## Films that contain iodine: electron affinity, ionisation energy and minimum direct gap

This table contains calculated electron affinity, ionisation energy and minimum direct gap for 8 films that contain iodine. Method: r2SCAN. Program: GPAW. Lattice parameters and atomic positions come from an earlier relaxation with PBEsol.

| crystal | crystal structure | film | electron affinity (eV) | ionisation energy (eV) | minimum direct gap (eV) |
|---|---|---|---|---|---|
| CsI(001) | rock salt | 11.5 Å | 1.1 | 5.697 | 4.6 |
| Sn2IF3(110) | Cmcm | 8.1 Å | 2.6 | 5.690 | 3.1 |
| TlI(110) | – | 15 Å, Tl at the surface | 3.7 | 5.565 | 2.0 |
| InI(010) | – | 12 Å, In at the surface | 3.1 | 4.637 | 1.8 |
| InTlI2(010) | – | 12 Å, Tl at the surface | 2.6 | 4.160 | 1.8 |
| NaInI2(010) | – | 12 Å, Na at the surface | 2.5 | 4.079 | 1.7 |
| In2Tl3I5(110) | – | 15 Å, In at the surface | 4.0 | 5.192 | 1.6 |
| KInI2(010) | – | 12 Å, K at the surface | 1.8 | 3.408 | 1.6 |

The table shows a tendency for the minimum direct gap to be larger in crystals whose ionisation energy is higher. The tendency does not hold in every case. Compare In2Tl3I5(110) and InTlI2(010): the former has the higher ionisation energy (5.192 eV against 4.160 eV), but its minimum direct gap is smaller (1.6 eV against 1.8 eV). For the 5 entries that contain indium, the mean minimum direct gap is 1.7 eV, compared with 3.2 eV for all other entries.